I ran PBEsol calculations in FLEUR for 7 crystals of space group P-3m1 that contain oxygen, and the table collects their band gaps. All structures come from an earlier relaxation with LDA. The mean atomic mass needs no calculation and follows directly from each formula. PBEsol usually underestimates band gaps relative to measurement.

```
crystal    band gap (eV)  mean atomic mass (u)
Lu2O3              4.147                  79.6
LaYO3              3.600                  55.2
La2O3              3.767                  65.2
ScInCu2O4          0.893                  43.9
LaYSc2O6           3.300                  41.4
ScGaCu2O4          1.220                  38.2
ScAlCu2O4          2.013                  32.9
```

The largest band gap in the table belongs to Lu2O3 (4.147 eV), the smallest to ScInCu2O4 (0.893 eV). Crystals with a larger band gap mostly have a higher mean atomic mass as well, though not in every case. One case against the trend: for ScAlCu2O4 the band gap is 2.013 eV and the mean atomic mass is 32.9 u, for ScInCu2O4 the band gap is 0.893 eV and the mean atomic mass is 43.9 u. The larger band gap here comes with the lower mean atomic mass. Of the entries, 3 contain copper. Their mean band gap is 1.375 eV, while the other crystals come to 3.704 eV.